## Minimum direct gaps in crystals that contain tantalum, calculated values

Calculated data: minimum direct gaps of 17 crystals that contain tantalum. Method: PBE. Program: FLEUR MaX-R8.1. Mean atomic mass does not depend on the calculations. The formula fixes it.

```
crystal            structure  mean atomic mass (u)  minimum direct gap (eV)
ScTaPd2Sn2               R3m                 112.7                     1.09
TaPb2BiS6               C2/m                  99.7                     0.69
TaPb2SbS6               C2/m                  90.9                     0.44
TaMnAlCo               F-43m                  80.5                     0.17
ScTaPb2O6              Fm-3m                  73.6                     2.61
TaGaC2                P6_3mc                  68.7                     1.13
Ta2O5                 I4/mmm                  63.1                     1.73
Ta2O5                   Cmmm                  63.1                     2.82
TaGaSn2O6             P4/mmm                  58.4                     1.62
TaAlSn2O6             P4/mmm                  54.1                     1.30
NaTaO3      cubic perovskite                  50.4                     3.05
Sr2TaAlO6              Fm-3m                  47.9                     3.65
TaAlGe2O6             P4/mmm                  44.9                     1.32
K2TaNbO6              P4/mmm                  44.8                     1.96
Li2TaSbO6               P4/m                  41.3                     2.44
Li2TaSbO6                 R3                  41.3                     3.41
Li5TaO5                 C2/m                  26.9                     3.93
```

For minimum direct gap, the top value is 3.93 eV, for Li5TaO5. The bottom value is 0.17 eV, for TaMnAlCo. A higher mean atomic mass mostly goes with a smaller minimum direct gap in this table. An example that breaks the trend is Ta2O5 (Cmmm), whose mean atomic mass of 63.1 u is higher than the 44.9 u of TaAlGe2O6, but whose minimum direct gap of 2.82 eV is larger than the 1.32 eV of TaAlGe2O6. ScTaPb2O6 against TaAlSn2O6 is likewise an exception. Mean atomic mass: 73.6 u for ScTaPb2O6, 54.1 u for TaAlSn2O6. Minimum direct gap: 2.61 eV for ScTaPb2O6, 1.30 eV for TaAlSn2O6. So ScTaPb2O6 has the higher mean atomic mass but the larger minimum direct gap. The 12 crystals that contain oxygen have a mean minimum direct gap of 2.49 eV. The others have a mean minimum direct gap of 0.70 eV.